# Density of states near the Fermi level and work function in a set of films with (110) faces

We calculated the density of states near the Fermi level and work function of 20 films with (110) faces with r2SCAN+rVV10 in VASP 6.6.1, and the table collects the results. All structures were taken after a relaxation with r2SCAN.

| crystal | crystal structure | film | DOS within 0.2 eV of the Fermi level (states/eV per atom) | work function (eV) |
|---|---|---|---|---|
| CdO(110) | rock salt | 8.3 Å | 0.15 | 4.962 |
| NiSi(110) | Pmmn | 8.8 Å | 0.24 | 4.897 |
| ZrTiCN(110) | P4/mmm | 9.0 Å | 0.26 | 3.126 |
| Cd(110) | I4/mmm | 13.6 Å | 0.29 | 3.983 |
| LiMgPdSn(110) | F-43m | 9.1 Å | 0.32 | 3.680 |
| SnAs(110) | rock salt | 16.2 Å | 0.38 | 4.714 |
| Al3Ru2(110) | I4/mmm | 8.7 Å | 0.43 | 4.677 |
| Al2NiRh(110) | P4/mmm | 8.3 Å | 0.44 | 4.899 |
| HfTaB2(110) | P4/mmm | 9.3 Å | 0.54 | 5.097 |
| RuMoSi(110) | half-Heusler | 10.2 Å | 0.56 | 4.452 |
| TiTaSi4(110) | F222 | 6.2 Å | 0.58 | 4.294 |
| WMo(110) | CsCl type | 17.8 Å | 0.58 | 4.740 |
| TiRu(110) | CsCl type | 6.5 Å | 0.66 | 4.714 |
| RhO2(110) | rutile | 12.7 Å | 0.70 | 6.717 |
| TiTaRu2(110) | P4/mmm | 6.5 Å | 0.74 | 4.711 |
| TiMoN(110) | I4_1md | 5.9 Å | 0.88 | 3.606 |
| NbAlRu2(110) | P4/mmm | 4.4 Å | 0.97 | 4.689 |
| ZnRu2Ge(110) | P4/mmm | 6.3 Å | 1.14 | 4.773 |
| NiRu(110) | P4/mmm | 9.0 Å | 1.43 | 4.928 |
| PtRu(110) | P4/mmm | 7.6 Å | 1.48 | 5.504 |

The work function ranges from 3.126 eV for ZrTiCN(110) to 6.717 eV for RhO2(110). The density of states near the Fermi level and the work function vary here without a clear connection.